# Computed density and lattice parameter a: crystals with the rock-salt structure that contain sulfur

PET-OMat-S calculations in UPET give the density and lattice parameter a shown below for 16 crystals with the rock-salt structure that contain sulfur. Mean atomic masses come directly from the formulas, not from the calculations.

| crystal | density (g/cm³) | mean atomic mass (u) | a (Å) |
|---|---|---|---|
| KS | 1.72 | 35.58 | 6.50 |
| BaS | 4.18 | 84.70 | 6.46 |
| LaS | 5.59 | 85.48 | 5.88 |
| EuS | 6.04 | 92.01 | 5.87 |
| SnS | 5.01 | 75.38 | 5.85 |
| NdS | 6.15 | 88.15 | 5.75 |
| SmS | 6.67 | 91.21 | 5.66 |
| GdS | 7.15 | 94.66 | 5.60 |
| HgS | 8.90 | 116.33 | 5.58 |
| TbS | 7.43 | 95.50 | 5.55 |
| YS | 4.76 | 60.48 | 5.53 |
| HoS | 7.92 | 98.50 | 5.49 |
| GeS | 4.33 | 52.34 | 5.44 |
| ScS | 3.59 | 38.51 | 5.22 |
| ZnS | 4.85 | 48.72 | 5.11 |
| CuS | 5.50 | 47.80 | 4.87 |

Values of density run from 1.72 g/cm³ (KS) up to 8.90 g/cm³ (HgS). Crystals whose density is higher tend to have a higher mean atomic mass as well. Compared with BaS, CuS has a higher density (5.50 g/cm³, 4.18 g/cm³) and still a lower mean atomic mass (47.80 u, 84.70 u). Despite heavier atoms, BaS is less dense than CuS, since its volume per atom is 33.664 Å³ compared with 14.423 Å³ for CuS. Although LaS and CuS nearly match in density (5.59 g/cm³ against 5.50 g/cm³), their mean atomic masses are clearly apart, 85.48 u against 47.80 u. In the series ScS 3.59 g/cm³, YS 4.76 g/cm³, LaS 5.59 g/cm³, the density increases with each step down the group.